## Elastic constant C12, elastic constant C11 and elastic constant C44 in a set of crystals of three elements

The table below lists the elastic constant C12, elastic constant C11 and elastic constant C44 of 14 crystals of three elements, as calculated with MACE-MPA-0 in MACE 0.3.16.

| crystal | C12 (GPa) | C11 (GPa) | C44 (GPa) |
|---|---|---|---|
| Ta3Ru5W2 (P4/mmm) | 141.8 | 414 | 61.4 |
| Na2SO (P31m) | 26.6 | 59 | 12.3 |
| Sc2AlN3 (P-3m1) | 131.4 | 422 | 133.9 |
| NiP4C3 (I-42m) | 103.2 | 161 | 23.9 |
| AlGaO3 (R3m) | 193.6 | 342 | 112.0 |
| MoSi4C5 (P3m1) | 101.2 | 376 | 99.6 |
| Ta5NbN6 (P-62m) | 327.5 | 471 | 91.8 |
| SrCd2P2 (P-3m1) | 42.8 | 105 | 27.3 |
| CoNiPd (I4mm) | 88.9 | 314 | 119.1 |
| Li2CuSb (Heusler) | 47.3 | 38 | 45.2 |
| Ti2CdHg (Heusler) | 97.6 | 93 | 75.0 |
| LaSi2Ge2 (P-3m1) | 68.2 | 76 | 41.1 |
| In2Ag3Sn (P4/mmm) | 45.8 | 65 | 2.2 |
| Al2Au3Pd3 (R-3m) | 140.0 | 173 | 25.0 |

As a rule, those crystals whose elastic constant C11 is higher also have an elastic constant C44 that is higher. Not every pair follows the trend. NiP4C3, whose elastic constant C11 is higher than that of Li2CuSb (161 GPa versus 38 GPa), has an elastic constant C44 of 23.9 GPa, which is lower than the 45.2 GPa found for Li2CuSb. The elastic constant C44 is highest for Sc2AlN3, with 133.9 GPa, and lowest for In2Ag3Sn, with 2.2 GPa.